The volume per atom and density of 12 crystals that contain gallium have been calculated with PET-OMat-S+D3(BJ), using UPET. The results are collected in the following table. The values of mean atomic mass were obtained from the formula, not from the calculations.

| crystal | structure | volume per atom (Å³) | density (g/cm³) | mean atomic mass (u) |
|---|---|---|---|---|
| Sc5GaN6 | P-6m2 | 12.96 | 4.0 | 32 |
| LaSc5GaN7 | Cm | 12.10 | 5.2 | 38 |
| InGaZnO4 | R3m | 11.96 | 6.2 | 45 |
| AlGa3As2P2 | Amm2 | 21.49 | 4.3 | 56 |
| GaInP2 | Pmc2_1 | 22.75 | 4.5 | 62 |
| GaAlAs2 | I-42d | 22.86 | 4.5 | 62 |
| Al5Ga3Sb2As6 | Cm | 24.26 | 4.4 | 65 |
| Al3Ga2InAs6 | Cm | 23.72 | 4.6 | 65 |
| Ga8Se7S | Cm | 24.12 | 4.9 | 71 |
| AlGa2InSe4 | P3m1 | 25.65 | 4.8 | 75 |
| Sc2Al2GaSb5 | Cm | 31.12 | 4.4 | 82 |
| Al3Ga2InSb6 | Pm | 29.93 | 4.9 | 89 |

- Of all entries, Sc2Al2GaSb5 has the largest volume per atom, at 31.12 Å³, while InGaZnO4 has the smallest, at 11.96 Å³.
- A tendency is seen for the volume per atom to rise with the mean atomic mass: a higher mean atomic mass mostly goes with a larger volume per atom.
- An exception is found in InGaZnO4 and Sc5GaN6: the mean atomic mass of InGaZnO4 is higher (45 u against 32 u), yet its volume per atom is smaller (11.96 Å³ against 12.96 Å³).